**Computed values for films that contain zinc: mean nearest-neighbour distance and band gap**

Below, 13 films that contain zinc are compared by their mean nearest-neighbour distance and band gap, each calculated with PBEsol as implemented in GPAW.

```
crystal,crystal structure,film,mean nearest-neighbour distance (Å),band gap (eV)
ZnAl3Ga(001),–,"12 Å, Zn at the surface",2.69,0.000
Ti2ZnNi(110),–,"9 Å, Ni at the surface",2.51,0.000
Sr3Zn2S5(001),–,"15 Å, Zn at the surface",2.66,0.283
BaZn2P2(101),I4/mmm,11.4 Å,2.57,0.420
ZnS(10-10),P6_3mc,7.7 Å,2.21,0.973
ZnHgSeS(11-20),R3m,6.1 Å,2.36,1.319
ZnP2(001),P4_32_12,9.2 Å,2.22,1.356
ZnCdTeSe(11-20),R3m,6.4 Å,2.50,1.557
ZnTe(110),zinc blende,17.2 Å,2.60,1.578
ZnGa2S4(101),I-42m,14.0 Å,2.26,1.850
Zn3SeS2(010),Imm2,11.6 Å,2.30,1.963
ZnF2(110),rutile,13.3 Å,1.99,2.970
ZnBeTeS(010),Cm,3.9 Å,2.17,3.008
```

Of all entries, ZnAl3Ga(001) shows the largest mean nearest-neighbour distance, 2.69 Å, and ZnF2(110) the smallest, 1.99 Å. The band gap and the mean nearest-neighbour distance tend to run counter to each other, with a larger band gap generally accompanied by a smaller mean nearest-neighbour distance. ZnTe(110) does not fit this tendency: its band gap is larger than that of ZnS(10-10) (1.578 eV against 0.973 eV), yet its mean nearest-neighbour distance is larger (2.60 Å against 2.21 Å).